# Computed band gap and mean nearest-neighbour distance of crystals that contain magnesium

The table lists band gap and mean nearest-neighbour distance for 15 crystals that contain magnesium. We compute every value with LDA, running VASP 6.6.1.

| crystal | band gap (eV) | mean nearest-neighbour distance (Å) |
|---|---|---|
| Mg4Al3In (R-3m) | 0.000 | 2.9701 |
| SrMg2Sb2 (P-3m1) | 0.801 | 2.9326 |
| MgSc4Al2Cd (R-3m) | 0.000 | 2.9177 |
| Mg2Sn3SeS4 (Imm2) | 0.000 | 2.6840 |
| MgZnTe2 (P-4m2) | 1.548 | 2.6539 |
| Mg4ZnHgAs4 (P3m1) | 0.000 | 2.6440 |
| MgCu2 (cubic Laves) | 0.000 | 2.5626 |
| Mg5CdSe6 (P3m1) | 1.726 | 2.5531 |
| MgZn4S5 (I-4m2) | 2.285 | 2.3133 |
| Mg2ZrSnS2O4 (I4/m) | 1.639 | 2.2405 |
| MgCuO2 (I4_1/amd) | 0.000 | 2.0032 |
| Lu2MgO4 (I4/mmm) | 3.393 | 1.9635 |
| MgAl3GaCdO8 (R3m) | 3.307 | 1.9329 |
| MgTiSnO5 (Cmc2_1) | 3.023 | 1.9300 |
| MgH2 (Imma) | 2.595 | 1.8348 |

When the mean nearest-neighbour distance goes up, the band gap mostly goes down. Compare MgZnTe2 with MgCuO2. With 2.6539 Å against 2.0032 Å, MgZnTe2 has the larger mean nearest-neighbour distance, yet its band gap of 1.548 eV comes out larger than the 0.000 eV we find for MgCuO2. Now look at SrMg2Sb2 and Mg4ZnHgAs4, which give another exception. The mean nearest-neighbour distance of SrMg2Sb2 is larger (2.9326 Å versus 2.6440 Å), but its band gap comes out larger than that of Mg4ZnHgAs4 (0.801 eV versus 0.000 eV).